Crystals of space group Immm that contain tellurium: lattice parameter c, lattice parameter b and density

For 6 crystals of space group Immm that contain tellurium, the lattice parameter c, lattice parameter b and density given here were computed at the PBE level using GPAW 26.7.0.

| crystal | c (Å) | b (Å) | density (g/cm³) |
|---|---|---|---|
| Cd3TeSe2 | 12.500 | 5.8954 | 6.847 |
| Sn3TeSe2 | 13.070 | 6.1899 | 6.048 |
| Sr2NiTeO6 | 9.901 | 5.5093 | 5.094 |
| HgPb2Te3 | 13.485 | 6.4539 | 8.340 |
| Pb3TeSe2 | 13.414 | 6.3470 | 7.925 |
| InTe | 12.222 | 4.5125 | 6.595 |

Of all entries, HgPb2Te3 shows the largest lattice parameter b (6.4539 Å). At the other end stands InTe, with 4.5125 Å. Taken as a whole, the entries with a larger lattice parameter b also show a larger lattice parameter c in most cases. A case that does not fit is the comparison of Sr2NiTeO6 (lattice parameter b 5.5093 Å, lattice parameter c 9.901 Å) with InTe (lattice parameter b 4.5125 Å, lattice parameter c 12.222 Å), where the larger lattice parameter b is accompanied by a smaller lattice parameter c. For the 3 entries that contain selenium, the lattice parameter b averages 6.1441 Å. The corresponding mean for the other entries is 5.4919 Å.